For 6 crystals of space group P3m1 that contain copper, the Fermi velocity, formation energy, lattice parameter a and density were computed with RPBE in SIESTA 5.4.2, and the results appear in the table.

| crystal | mean Fermi velocity (×10⁵ m/s) | formation energy (eV/atom) | a (Å) | density (g/cm³) |
|---|---|---|---|---|
| AlCuAg2 | 10.420 | −0.026 | 2.90 | 7.7 |
| InNiCu | 5.633 | 0.103 | 4.30 | 8.5 |
| InCuAu | 9.719 | 0.021 | 4.56 | 11.0 |
| InCuPd | 8.570 | −0.173 | 4.44 | 9.3 |
| CuAg2Sn | 9.519 | 0.173 | 3.12 | 8.4 |
| InCuAg2 | 10.694 | 0.113 | 3.05 | 8.7 |

No crystal in the table exceeded the lattice parameter a of InCuAu, which came to 4.56 Å, and none fell below the 2.90 Å of AlCuAg2. The lattice parameter a and the density tended to go up together in this table. The tendency did not hold for InNiCu and InCuAg2. Although InNiCu had the larger lattice parameter a, 4.30 Å against 3.05 Å, its density was lower (8.5 g/cm³ against 8.7 g/cm³). The 3 crystals that contain silver had a mean lattice parameter a of 3.02 Å, the rest one of 4.43 Å.